We ran MS2 calculations in GPAW for 7 crystals that contain silicon. The table shows the resulting volume per atom, density and minimum direct gap.

\begin{tabular}{lrrrr}
\hline
crystal & structure & volume per atom (Å³) & density (g/cm³) & minimum direct gap (eV) \\
\hline
LiAlSi & half-Heusler & 17.166 & 2.0 & 2.222 \\
LiGaSi & half-Heusler & 16.955 & 3.4 & 1.676 \\
SiGe & P-6m2 & 21.374 & 3.9 & 1.029 \\
SiGe & Pmma & 21.356 & 3.9 & 0.951 \\
LiInSi & half-Heusler & 20.024 & 4.1 & 1.030 \\
SiGe5 & P3m1 & 22.328 & 4.8 & 0.815 \\
HfPtSi & half-Heusler & 18.400 & 12.1 & 2.161 \\
\hline
\end{tabular}

The volume per atom spans from 16.955 Å³ for LiGaSi to 22.328 Å³ for SiGe5. Crystals with a larger minimum direct gap tend to have a smaller volume per atom.

Not all crystals follow it. LiAlSi has a larger minimum direct gap than LiGaSi, 2.222 eV versus 1.676 eV. Its volume per atom, however, is larger: 17.166 Å³ versus 16.955 Å³. Group the crystals by whether they contain germanium. The 3 that do have a mean volume per atom of 21.686 Å³. Those that do not have a mean of 18.136 Å³. Going down a group gives this series: LiAlSi 17.166 Å³, LiGaSi 16.955 Å³, LiInSi 20.024 Å³. The volume per atom shows no steady rise or fall.